For 8 crystals of space group I-42m, band gap and volume per atom were calculated with CP2K 2026.2 at the PBE+D3(BJ) level, and the results are collected below. From calculations of this kind alone, it cannot be said whether every one of these crystals can be made. Some exist only on paper.

```
crystal,band gap (eV),volume per atom (Å³)
In4SbAs3,0.00,30.415
Ga4As3P,0.66,22.370
Li3PSe4,1.72,21.902
CaCu2SnSe4,0.30,25.578
CdCu2SnTe4,0.00,30.215
In2CdSe4,0.70,28.450
CdCu2SnS4,0.00,21.156
ZnCu2GeSe4,0.00,21.934
```

Averaged over the 4 crystals that contain copper, the band gap is 0.07 eV, compared with 0.77 eV for all others. In this table, band gap and volume per atom show no clear relation to each other.